## Calculated maximum gap near the Fermi level and change in volume per atom of zinc-doped crystals that contain oxygen

Using the unnamed code at the PBEsol level, we calculated the maximum gap near the Fermi level and change in volume per atom of 8 zinc-doped crystals that contain oxygen. The results are tabulated below.

| crystal | crystal structure | defect | max. gap near the Fermi level (eV) | change in volume (%) |
|---|---|---|---|---|
| MgAl2O4 | spinel | Zn-doped, cell of 56 atoms | 4.502 | 0.8 |
| AlGaO3 | R32 | Zn-doped, cell of 40 atoms | 3.634 | 1.2 |
| MgH2SeO5 | C2/c | Zn-doped, cell of 36 atoms | 3.490 | -0.2 |
| Li2AlGaO4 | C222_1 | Zn-doped, cell of 32 atoms | 3.368 | 2.5 |
| Li7TaO6 | R3 | Zn-doped, cell of 28 atoms | 3.196 | 3.8 |
| LiTaO3 | R3c | Zn-doped, cell of 40 atoms | 3.135 | -0.2 |
| GaBiTeO6 | P312 | Zn-doped, cell of 54 atoms | 2.167 | -0.3 |
| Cu2O | P4_2/nnm | Zn-doped, −1.5% biaxial strain in the (001) plane, cell of 24 atoms | 0.248 | 1.4 |

Zn-doped Li7TaO6 tops the table for change in volume per atom with 3.8 %, while Zn-doped GaBiTeO6 comes last with -0.3 %. Sorting by change in volume per atom does not bring the maximum gap near the Fermi level into any recognisable order.